The following table summarises the distance to the site's neighbours, change in volume per atom, gap between filled and empty levels and substitution energy of 12 tin-doped crystals that contain silicon, each calculated with PBE as implemented in VASP.

```
crystal	crystal structure	defect	mean distance to neighbours (Å)	change in volume (%)	gap between filled and empty levels (eV)	substitution energy (eV)
Si3N4	P6_3/m	Sn-doped, cell of 28 atoms	1.9864	4.2	3.60	4.318
Si3Ge3N8	P31c	Sn-doped, cell of 28 atoms	2.0038	4.4	2.81	3.954
SiGeO4	P-42_1m	Sn-doped, cell of 24 atoms	2.0225	4.0	2.34	0.841
MgSiO3	R32	Sn-doped, cell of 40 atoms	2.0634	3.7	3.86	3.362
ZrSi2Ge3N8	Imm2	Sn-doped, cell of 28 atoms	2.1419	2.6	1.52	0.983
Mg4SiGeO8	P3m1	Sn-doped, cell of 28 atoms	2.4332	7.9	1.41	3.826
VCoSi	half-Heusler	Sn-doped, cell of 24 atoms	2.4583	2.9	0.57	1.688
Si5Ge	C2/m	Sn-doped, cell of 24 atoms	2.5480	2.0	0.47	0.582
Si7Ge3	C2	Sn-doped, cell of 30 atoms	2.5692	1.6	0.61	0.464
CrSi2	P6_422	Sn-doped, cell of 27 atoms	2.6278	3.5	0.25	2.622
CoSi	P2_13	Sn-doped, cell of 32 atoms	2.6494	3.0	0.00	2.403
Co4Si3Ge	R3	Sn-doped, cell of 32 atoms	2.6620	2.1	0.00	1.322
```

The largest change in volume per atom in the table belongs to Sn-doped Mg4SiGeO8, with 7.9 %, and the smallest change in volume per atom to Sn-doped Si7Ge3, with 1.6 %. Looking down the table, one sees that the change in volume per atom mostly follows the substitution energy: crystals with a higher substitution energy usually have a larger change in volume per atom. Sn-doped VCoSi is an exception to this trend: its substitution energy is higher than that of Sn-doped SiGeO4 (1.688 eV against 0.841 eV), yet its change in volume per atom is smaller (2.9 % against 4.0 %). Averaged over the 3 crystals that contain oxygen, the change in volume per atom is 5.2 %. For the others, the mean is 2.9 %.